Table of shear modulus, Poisson's ratio, formation energy and volume per atom for crystals that contain zirconium

The table lists shear modulus, Poisson's ratio, formation energy and volume per atom for 8 crystals that contain zirconium, calculated with MACE-MPA-0 in MACE.

```
crystal     structure  shear modulus (GPa)  Poisson's ratio  formation energy (eV/atom)  volume per atom (Å³)
Zr3HfO8          C222                 35.0             0.40                     -3.5633                 14.82
ScZrAg5Hg        Amm2                 29.6             0.33                     -0.1100                 19.32
Zr2HfO           C2/c                 57.7             0.33                     -1.4343                 17.98
ZrNbO4         Pmc2_1                 59.2             0.32                     -2.9925                 11.67
LiZr2InNi        Cmmm                 29.8             0.27                     -0.2326                 18.66
Ba3ZrHf2O9     P4/mmm                 92.8             0.25                     -3.4775                 15.06
ZrHf2C2N        P-3m1                185.3             0.22                     -1.2984                 12.46
LuZrN2           R-3m                161.6             0.20                     -1.8718                 12.60
```

The Poisson's ratio ranges from 0.20 for LuZrN2 to 0.40 for Zr3HfO8. A higher Poisson's ratio generally goes with a lower shear modulus here, though not in every case.

The tendency fails for Zr2HfO compared with LiZr2InNi. Its Poisson's ratio is higher (0.33 against 0.27), but its shear modulus is higher (57.7 GPa against 29.8 GPa). Crystals that contain oxygen (4 in the table) average 0.33 in Poisson's ratio, while the others average 0.26.